Computed Poisson's ratio, density and shear modulus for crystals that contain tungsten

We calculated the Poisson's ratio, density and shear modulus of 10 crystals that contain tungsten using MACE-MPA-0 as implemented in MACE, and the results are collected in the following table.

```
crystal	structure	Poisson's ratio	density (g/cm³)	shear modulus (GPa)
Co3Ni3PtW	P-4m2	0.28	12.660	111.7
CrW3Mo2N6	C2/m	0.30	12.468	188.9
Ti2VW3N6	Imm2	0.31	11.279	159.4
TiWO4	P2_1/c	0.32	7.086	71.7
NbW3	P4/mmm	0.33	16.201	126.9
HfWO4	Pc	0.34	10.053	64.6
Nb4WSi	P4/mcc	0.36	9.262	53.7
Nb3W2Mo	P3m1	0.37	12.124	80.0
PtW3	Pm-3n	0.40	19.978	82.3
Nb5W	P2/m	0.44	10.053	26.5
```

The highest Poisson's ratio in the table is found for Nb5W, at 0.44, and the lowest for Co3Ni3PtW, at 0.28. A lower shear modulus is mostly found in crystals whose Poisson's ratio is higher. For PtW3 and HfWO4 the tendency does not hold. With 0.40, the Poisson's ratio of PtW3 is higher than the 0.34 of HfWO4, yet its shear modulus, 82.3 GPa, is higher than 64.6 GPa. An additional exception appears for Ti2VW3N6 and Co3Ni3PtW, where the higher Poisson's ratio belongs to Ti2VW3N6 (0.31, as opposed to 0.28) even though the shear modulus of Ti2VW3N6 is higher (159.4 GPa compared with 111.7 GPa).